Calculated values of maximum atomic spin moment and density of states near the Fermi level for 11 films that contain manganese follow. Method: revPBE. Program: SIESTA. The crystal structures were relaxed beforehand with PBEsol.

| crystal | crystal structure | film | max. spin moment of an atom (μB) | DOS within 0.2 eV of the Fermi level (states/eV per atom) |
|---|---|---|---|---|
| VMn2CrAs4(010) | – | 12 Å, V at the surface | 2.029 | 0.8 |
| Mn2CrMoAs4(010) | – | 12 Å, Mo at the surface | 2.075 | 0.7 |
| Mn2CrFeAs4(010) | – | 12 Å, Fe at the surface | 2.325 | 0.7 |
| CsMn2P2(101) | I4/mmm | 7.3 Å | 3.119 | 0.4 |
| MnCrAs2(010) | – | 12 Å, Cr at the surface | 3.157 | 0.7 |
| Mn2CoNiP2(010) | P2_1/m | 3.4 Å | 3.183 | 0.7 |
| Mn2ZnAl(110) | P4/mmm | 5.8 Å | 3.213 | 0.8 |
| Mn6Fe9Pt5(111) | – | 11 Å, Mn at the surface | 3.631 | 1.1 |
| MnNi(110) | CsCl type | 4.1 Å | 3.853 | 0.6 |
| MnCoNiPd(110) | Pmm2 | 6.4 Å | 3.978 | 0.9 |
| MnCdTe2(11-20) | P-3m1 | 6.2 Å | 4.535 | 0.3 |

No clear relation between the maximum atomic spin moment and the density of states near the Fermi level is seen in this table.